### Crystals that contain silicon: volume per atom, shear modulus and density

The table lists the volume per atom, shear modulus and density of 17 crystals that contain silicon. All values were calculated with PET-MAD-S 1.6 in UPET.

```
crystal,structure,volume per atom (Å³),shear modulus (GPa),density (g/cm³)
Ta2Si2Ge3C,Cmm2,16.6,15,8.123
SiSn3Pb,R3m,33.3,19,5.902
CdCu2SiSe4,Aem2,22.9,19,5.299
Si4GeSn3,Pm,25.8,33,4.353
SiGe2Sn,P-4m2,24.9,34,4.875
Si21Ge2Sn,Cmm2,22.1,42,2.675
Be2SiSnSbAs3,P1,21.9,45,4.848
Si4Ge2SnC,Pm,19.5,51,4.138
ZrTiSi3Ge,C2,15.8,81,5.191
W2MoSiC2,Amm2,12.1,89,11.797
ZrHf3Si4,Pm,17.1,90,8.958
HfSi4C5,Cm,11.3,118,5.150
TiVSi3Ge,C2,13.6,120,5.204
SiGe2SnO8,Immm,9.6,129,6.024
Si4SnC5,R3m,11.5,147,4.209
VW2Si3Ge3,Cm,13.9,150,9.557
W2Si3Ge,P4mm,13.8,167,10.553
```

The shear modulus and the volume per atom tend to move in opposite directions. A higher shear modulus mostly goes with a smaller volume per atom. Compare SiGe2Sn and Ta2Si2Ge3C. SiGe2Sn has a higher shear modulus, 34 GPa against 15 GPa. Yet its volume per atom is larger, 24.9 Å³ against 16.6 Å³. The largest value of the shear modulus is 167 GPa, for W2Si3Ge. The smallest is 15 GPa, for Ta2Si2Ge3C.